# Calculated maximum shift of a host atom, outward shift of the neighbours and defect formation energy, ruthenium vacancies

For 11 ruthenium vacancies I ran PBEsol calculations in the unnamed code. The table gives the resulting maximum shift of a host atom, outward shift of the neighbours and defect formation energy.

```
crystal   crystal structure                                                      defect  max. shift of a host atom (Å)  mean outward shift of neighbours (Å)  defect formation energy (eV)
Ru7Mo                  Cmm2                  Ru vacancy (site 4 of 4), cell of 31 atoms                           0.04                                -0.010                          3.51
RuW                 WC type                                Ru vacancy, cell of 35 atoms                           0.05                                -0.006                          3.19
RuSi              CsCl type                                Ru vacancy, cell of 31 atoms                           0.11                                -0.113                          2.30
Ta4Ru3W              I4/mmm                 Ru vacancy (14-fold site), cell of 31 atoms                           0.07                                -0.035                          1.99
BaRuO3             P6_3/mmc                                Ru vacancy, cell of 39 atoms                           0.40                                 0.138                          1.85
Ru4Si3Ge                 R3  Ru vacancy (next to 1 Ge, 6 Ru and 6 Si), cell of 31 atoms                           0.19                                -0.058                          1.57
Co3RuSi4                 R3                                Ru vacancy, cell of 31 atoms                           0.16                                -0.082                          1.46
Ru2WN3                 P3m1                  Ru vacancy (site 1 of 4), cell of 47 atoms                           0.27                                -0.206                          1.43
In2Ru                  Fddd                                Ru vacancy, cell of 23 atoms                           0.07                                -0.012                          0.94
RuO2                   Pa-3                                Ru vacancy, cell of 23 atoms                           0.22                                 0.221                          0.88
LiIn2Ru             Heusler                                Ru vacancy, cell of 31 atoms                           0.06                                -0.020                         -0.19
```

Of all entries, the Ru vacancy in RuO2 has the largest outward shift of the neighbours (0.221 Å) and the Ru vacancy in Ru2WN3 the smallest (-0.206 Å). In this table the outward shift of the neighbours does not follow the maximum shift of a host atom in any clear way.

Defect energies are for neutral defects, with atoms exchanged with the pure elements.